Calculations with PBEsol, performed in the unnamed code, provide the maximum shift of a host atom, maximum gap near the Fermi level, defect formation energy and outward shift of the neighbours of the 16 point defects in crystals that contain zinc tabulated below.

| crystal | crystal structure | defect | max. shift of a host atom (Å) | max. gap near the Fermi level (eV) | defect formation energy (eV) | mean outward shift of neighbours (Å) |
|---|---|---|---|---|---|---|
| MgZnSi2N4 | Pc | Si vacancy (site 1 of 2), cell of 31 atoms | 0.29 | 2.6 | 11.72 | 0.25 |
| Mg2Zn3CdO6 | R3 | Mg vacancy (site 2 of 2), cell of 23 atoms | 0.22 | 1.1 | 8.50 | 0.20 |
| ZnAl3GaCdO8 | R3m | Zn-on-Al antisite, cell of 28 atoms | 0.13 | 2.6 | 5.74 | 0.10 |
| Mg3Zn2S5 | I4/mmm | Mg vacancy (site 2 of 2), cell of 49 atoms | 0.28 | 1.1 | 4.80 | 0.08 |
| MgZnSiO4 | Imma | Si-on-Mg antisite, cell of 28 atoms | 0.37 | 1.4 | 4.63 | 0.01 |
| Zn3Cd4SeS6 | R3m | Cd vacancy (site 2 of 4), cell of 41 atoms | 0.23 | 0.8 | 3.65 | -0.22 |
| MgZn2Cd2Te5 | R3m | Te vacancy (next to 1 Mg and 3 Zn), cell of 29 atoms | 0.96 | 1.0 | 3.23 | -0.30 |
| Zn2CdSe3 | P6_3mc | Zn vacancy (site 2 of 2), cell of 47 atoms | 0.22 | 0.8 | 3.13 | -0.09 |
| Zn2Cd3Te3S2 | R3m | S vacancy (next to 3 Cd and 1 Zn), cell of 29 atoms | 0.76 | 0.4 | 3.02 | -0.22 |
| ZnCd5Se3S3 | P3m1 | Se vacancy (site 2 of 3), cell of 47 atoms | 0.82 | 0.8 | 2.55 | -0.48 |
| Zn3HgS4 | P-4m2 | S-on-Hg antisite, +1.2% biaxial strain in the (001) plane, cell of 32 atoms | 0.53 | 0.9 | 2.17 | -0.04 |
| KLaZnH6 | P3m1 | K vacancy, cell of 53 atoms | 0.11 | 1.4 | 2.02 | 0.00 |
| ZnHg2Te3 | C2 | Hg vacancy, −2% biaxial strain in the (100) plane, cell of 23 atoms | 0.64 | 0.3 | 1.13 | -0.20 |
| Zn4SeS3 | P-43m | Se-on-S antisite, cell of 32 atoms | 0.09 | 1.8 | 0.35 | 0.09 |
| ZnCd2Hg2S5 | Cm | Cd-on-Hg antisite (site 1 of 2), cell of 50 atoms | 0.02 | 0.5 | -0.90 | -0.02 |
| Mg2Zn3S5 | R3m | Mg-on-Zn antisite (site 3 of 3), cell of 30 atoms | 0.09 | 2.4 | -1.18 | 0.09 |

Separating out the 3 crystals that contain tellurium gives a mean maximum gap near the Fermi level of 0.6 eV for this subset and 1.4 eV for the others. The maximum gap near the Fermi level and the outward shift of the neighbours show a broad tendency to go together. Crystals with a larger maximum gap near the Fermi level mostly also have a larger outward shift of the neighbours. Against this tendency, the Te vacancy in MgZn2Cd2Te5 has a larger maximum gap near the Fermi level than the Cd-on-Hg antisite in ZnCd2Hg2S5 (1.0 eV and 0.5 eV) but a smaller outward shift of the neighbours (-0.30 Å and -0.02 Å).

Defect energies here refer to neutral defects, with the pure elements as the source and sink of exchanged atoms.